## Crystals of three elements, computed Young's modulus and minimum optical phonon frequency

The table lists Young's modulus and minimum optical phonon frequency for 12 crystals of three elements. All values were calculated with PBEsol in Quantum ESPRESSO 7.5.

```json
[
  {"crystal": "ZnSO4", "structure": "F-43m", "Young's modulus (GPa)": 24.1, "min. optical phonon at Γ (cm⁻¹)": -128},
  {"crystal": "MgGeAs2", "structure": "I-42d", "Young's modulus (GPa)": 64.8, "min. optical phonon at Γ (cm⁻¹)": 62},
  {"crystal": "Si2As2O", "structure": "Cmc2_1", "Young's modulus (GPa)": 69.0, "min. optical phonon at Γ (cm⁻¹)": 69},
  {"crystal": "Ca3BiN", "structure": "Pm-3m", "Young's modulus (GPa)": 119.0, "min. optical phonon at Γ (cm⁻¹)": 97},
  {"crystal": "SrCa3O4", "structure": "R-3m", "Young's modulus (GPa)": 178.6, "min. optical phonon at Γ (cm⁻¹)": 102},
  {"crystal": "NaYF4", "structure": "R-3m", "Young's modulus (GPa)": 80.2, "min. optical phonon at Γ (cm⁻¹)": 102},
  {"crystal": "NaAlSi", "structure": "P4/nmm", "Young's modulus (GPa)": 51.8, "min. optical phonon at Γ (cm⁻¹)": 109},
  {"crystal": "TiWAs2", "structure": "Imm2", "Young's modulus (GPa)": 235.4, "min. optical phonon at Γ (cm⁻¹)": 140},
  {"crystal": "NbGaPt", "structure": "half-Heusler", "Young's modulus (GPa)": 191.2, "min. optical phonon at Γ (cm⁻¹)": 191},
  {"crystal": "GaB2N3", "structure": "Imm2", "Young's modulus (GPa)": 544.5, "min. optical phonon at Γ (cm⁻¹)": 278},
  {"crystal": "BAsC2", "structure": "Pmm2", "Young's modulus (GPa)": 476.1, "min. optical phonon at Γ (cm⁻¹)": 336},
  {"crystal": "BPC2", "structure": "P222_1", "Young's modulus (GPa)": 593.8, "min. optical phonon at Γ (cm⁻¹)": 374}
]
```

BPC2 has the highest Young's modulus in the table, 593.8 GPa. The lowest Young's modulus belongs to ZnSO4, with 24.1 GPa. Sorted by Young's modulus, the crystals show a mostly rising minimum optical phonon frequency. A crystal with a higher Young's modulus usually has a higher minimum optical phonon frequency. Ca3BiN and NaAlSi break the trend. The Young's modulus is higher for Ca3BiN (119.0 GPa) than for NaAlSi (51.8 GPa). The minimum optical phonon frequency is lower for Ca3BiN (97 cm⁻¹) than for NaAlSi (109 cm⁻¹). Of the crystals in the table, 3 contain boron. Mean Young's modulus of this group: 538.1 GPa. Mean Young's modulus of the others: 112.7 GPa. Phonon frequencies are listed in the table. A negative value marks an imaginary frequency. An imaginary frequency means that the structure is not stable in this form.